The table lists the minimum direct gaps of 16 crystals of space group Cm, calculated with r2SCAN in VASP. The calculations used structures that had previously been relaxed with PBE. The mean atomic mass in the table is not a result of the calculations. It follows directly from the chemical formula.

| crystal | minimum direct gap (eV) | mean atomic mass (u) |
|---|---|---|
| Ge2SnSe3 | 0.25 | 83.48 |
| AlGa3Sb3P | 0.27 | 79.05 |
| GeSnTeS | 0.57 | 87.75 |
| Si10GeSn | 0.66 | 39.35 |
| MgZn2Cd3O6 | 0.73 | 49.02 |
| AlGa3As3P | 1.14 | 61.49 |
| AlGaIn2Se6 | 1.17 | 80.02 |
| Al5GaSb6 | 1.22 | 77.93 |
| Ga6AsP5 | 1.33 | 54.01 |
| ScInS3 | 1.53 | 51.19 |
| Y2ScInN4 | 1.75 | 49.20 |
| Al2InN3 | 2.22 | 35.13 |
| AlGa4N5 | 2.39 | 37.59 |
| ZrHfGe2O8 | 3.69 | 45.25 |
| AlGaO3 | 3.76 | 28.94 |
| NaLaZr2O6 | 4.32 | 44.03 |

The largest minimum direct gap in the table belongs to NaLaZr2O6, at 4.32 eV, and the smallest minimum direct gap to Ge2SnSe3, at 0.25 eV. On the whole, the mean atomic mass and the minimum direct gap move in opposite directions, with a higher mean atomic mass mostly matching a smaller minimum direct gap.

Ga6AsP5 and Si10GeSn run against this tendency. Ga6AsP5 has the higher mean atomic mass of the two (54.01 u against 39.35 u), yet its minimum direct gap is larger (1.33 eV against 0.66 eV). The comparison of Al5GaSb6 with MgZn2Cd3O6 also departs from the tendency. The mean atomic mass is 77.93 u for Al5GaSb6 and 49.02 u for MgZn2Cd3O6, so it is higher for Al5GaSb6. The minimum direct gap of Al5GaSb6, 1.22 eV, is nonetheless larger than the 0.73 eV obtained for MgZn2Cd3O6.